**Results for crystals of space group I-42d: lattice parameter a, density and band gap**

The table lists the lattice parameter a, density and band gap of 7 crystals of space group I-42d, calculated with rev-vdW-DF2 in VASP.

```
crystal  a (Å)  density (g/cm³)  band gap (eV)
InAgSe2   6.14              5.6            0.0
CdGeAs2   6.02              5.4            0.0
InCuSe2   5.83              5.6            0.0
SiSe2     5.75              4.0            2.2
GeSe2     5.71              4.7            1.2
CrS2      5.10              3.0            0.0
SiO2      4.89              2.3            5.7
```

In general, a larger lattice parameter a goes with a higher density in this table, although the relation does not hold for every pair. Against this tendency, the density of CdGeAs2 (5.4 g/cm³) is lower than that of InCuSe2 (5.6 g/cm³), even though the lattice parameter a of CdGeAs2 (6.02 Å) is larger than that of InCuSe2 (5.83 Å).